Computed density and birefringence for crystals that contain silicon

The table below lists the density and birefringence of 13 crystals that contain silicon, calculated with LDA in Quantum ESPRESSO. The mean atomic mass is not a calculated result. It follows directly from the formula.

```
crystal,structure,density (g/cm³),mean atomic mass (u),"birefringence, extraordinary less ordinary index"
SiS2,I-42d,2.466,31,0.031
K2SiF6,Fm-3m,3.112,24,0.000
TiPtSi,half-Heusler,9.233,90,0.000
SiGeO4,I4_1md,5.411,27,0.071
SiO2,rutile,4.373,20,0.046
MgSiO3,R-3,3.882,20,-0.032
SiO2,P3_221,2.744,20,0.011
SiC,zinc blende,3.292,20,0.000
SiO2,P4_2/mnm,4.333,20,0.048
Si2GeN4,R3m,5.071,26,0.035
Mg2TiSiO6,R3,3.973,22,-0.184
Mg2SiGeO6,R3,4.507,25,-0.072
SiO2,I4_1/amd,3.945,20,0.019
```

There is no clear tendency between birefringence and density among these crystals. Take the 3 crystals that contain magnesium. Their mean birefringence is -0.096, against 0.026 for the others.